## Table of formation energy and maximum zone-centre phonon frequency without LO shift for crystals of space group Pmm2

Here 18 crystals of space group Pmm2 are listed with formation energy and maximum zone-centre phonon frequency without LO shift. These values were calculated in MACE 0.3.16 with MACE-MPA-0.

| crystal | formation energy (eV/atom) | max. phonon at Γ, no LO shift (cm⁻¹) |
|---|---|---|
| FeNi2Pt | -0.152 | 249 |
| Na2TaNbO6 | -2.683 | 880 |
| AlAg6As | 0.021 | 196 |
| ZrTiSn2O6 | -2.489 | 792 |
| Ba2CdGeO5 | -1.977 | 743 |
| Ti2BrN | -0.807 | 351 |
| CaHf2PbO6 | -3.092 | 755 |
| PtIrWMo | -0.295 | 184 |
| HfTa3W2N6 | -0.792 | 527 |
| BaZnAsI | -0.836 | 278 |
| VMoN2 | -0.675 | 500 |
| Ti7CoCu8 | -0.116 | 292 |
| Al2Ni6BiSb | -0.124 | 296 |
| Sr2ScTaO6 | -3.297 | 786 |
| TaCrN2 | -0.691 | 479 |
| Co2Ni6Pd3Pt | 0.026 | 243 |
| Zr2SnPbO6 | -2.569 | 664 |
| Hf2TiVSi4 | -0.409 | 368 |

Crystals with a higher formation energy mostly have a lower maximum zone-centre phonon frequency without LO shift. The rule has exceptions. Compare VMoN2 with BaZnAsI. The formation energy of VMoN2 is higher: -0.675 eV/atom against -0.836 eV/atom. The maximum zone-centre phonon frequency without LO shift of VMoN2 is higher: 500 cm⁻¹ against 278 cm⁻¹. Ti7CoCu8 and PtIrWMo likewise run against the tendency. The formation energy of Ti7CoCu8, -0.116 eV/atom, is higher than that of PtIrWMo, -0.295 eV/atom. The maximum zone-centre phonon frequency without LO shift of Ti7CoCu8, 292 cm⁻¹, is still higher than that of PtIrWMo, 184 cm⁻¹. The 6 crystals that contain oxygen have a mean maximum zone-centre phonon frequency without LO shift of 770 cm⁻¹. For the others the mean is 330 cm⁻¹.